The table lists the effective electron mass, band gap and effective hole mass of 6 crystals of three elements, calculated with WC in PySCF. The structures used here are those relaxed with PBE. The column of mean atomic mass is derived from the formula and is not a result of the calculations.

| crystal | structure | electron mass (mₑ) | mean atomic mass (u) | band gap (eV) | hole mass (mₑ) |
|---|---|---|---|---|---|
| CsSbSe2 | P2/c | 0.569 | 103 | 1.301 | 1.705 |
| CsKBr2 | R-3m | 0.380 | 83 | 4.086 | 1.405 |
| BaCd2P2 | P-3m1 | 0.062 | 85 | 0.518 | 0.126 |
| Al2AsP | R3m | 0.335 | 40 | 1.333 | 0.270 |
| CsSnBr3 | cubic perovskite | 0.122 | 98 | 0.568 | 0.060 |
| SiSnC2 | P6_3mc | 0.302 | 43 | 1.111 | 0.518 |

The effective hole mass and the effective electron mass tend to rise together. BaCd2P2 and CsSnBr3 run against this tendency. BaCd2P2 has the larger effective hole mass, 0.126 mₑ against 0.060 mₑ, but its effective electron mass, 0.062 mₑ, is smaller than the 0.122 mₑ of CsSnBr3. Highest value of effective electron mass: CsSbSe2, 0.569 mₑ. Lowest value: BaCd2P2, 0.062 mₑ.